**Reading a table of density of states near the Fermi level and maximum atomic spin moment for point defects in crystals that contain iron**

We calculated the density of states near the Fermi level and maximum atomic spin moment of 10 point defects in crystals that contain iron with PBE, running the calculations in VASP 6.6.1. The table gathers the results. Before these calculations, the crystal structures had been relaxed with a different method, PBEsol.

```
crystal,crystal structure,defect,DOS within 0.4 eV of the Fermi level (states/eV per atom),max. spin moment of an atom (μB)
TiFe2Sn,Heusler,25% Co,0.482,0.70
FeSb3,Im-3,"Bi-doped, cell of 32 atoms",0.726,0.93
YAl8Fe4,I4/mmm,"Al vacancy (14-fold site), cell of 25 atoms",0.637,1.58
HfFe2,cubic Laves,"Zr-doped, cell of 24 atoms",0.864,1.77
Fe3Ge,Cu3Au type,25% As,0.954,2.10
SrFeCO2,P4/mmm,25% N,0.417,2.14
AlFe3,Cu3Au type,"Fe-on-Al antisite, cell of 32 atoms",0.831,2.48
FePdPb4,I422,25% Cu,0.647,2.55
NbFeCo3Cu3,P-4m2,8.33% Zn,0.810,2.79
NbFeO4,Cmmm,"N-doped, +2% biaxial strain in the (001) plane, cell of 24 atoms",0.312,3.93
```

For maximum atomic spin moment, the table runs from 0.70 μB for TiFe2Sn with 25% Co up to 3.93 μB for N-doped NbFeO4. If you look for a link between density of states near the Fermi level and maximum atomic spin moment here, you will not find a clear one.